I ran PET-OMat-S calculations in UPET 0.3.1 for 10 crystals of space group Amm2 that contain antimony, and the table collects the resulting volume per atom and formation energy. Unlike the other values, the mean atomic mass comes straight from the chemical formula.

| crystal | volume per atom (Å³) | mean atomic mass (u) | formation energy (eV/atom) |
|---|---|---|---|
| LaScSb4 | 27.5 | 111.82 | -0.665 |
| YbBiSb | 28.1 | 167.93 | -0.494 |
| Al4SbAs3 | 25.2 | 56.81 | -0.370 |
| Ga3InSbAs3 | 26.9 | 83.81 | -0.203 |
| Zr3Ta3Sb4 | 21.5 | 130.36 | -0.165 |
| Ga4Sb3P | 27.6 | 84.39 | -0.161 |
| Mg6SnSb | 23.6 | 48.29 | -0.090 |
| In5Ni3Sn3Sb | 23.0 | 102.34 | -0.083 |
| Zn3GaNi3Sb | 14.1 | 70.46 | -0.059 |
| Fe2SbAs | 15.8 | 77.09 | -0.038 |

The largest volume per atom in the table belongs to YbBiSb, at 28.1 Å³, and the smallest to Zn3GaNi3Sb, at 14.1 Å³. I see a general tendency for the volume per atom to be smaller when the formation energy is higher. It is a tendency, not a law. The rule does not hold for Ga4Sb3P compared with Al4SbAs3. Its formation energy is higher (-0.161 eV/atom versus -0.370 eV/atom), but its volume per atom is larger (27.6 Å³ versus 25.2 Å³). Mg6SnSb and Zr3Ta3Sb4 also go against the trend. With -0.090 eV/atom, the formation energy of Mg6SnSb is higher than the -0.165 eV/atom of Zr3Ta3Sb4, but its volume per atom is larger, at 23.6 Å³ compared with 21.5 Å³.

Keep in mind that calculations of this sort leave open whether all of these crystals can be made, and some exist only on paper.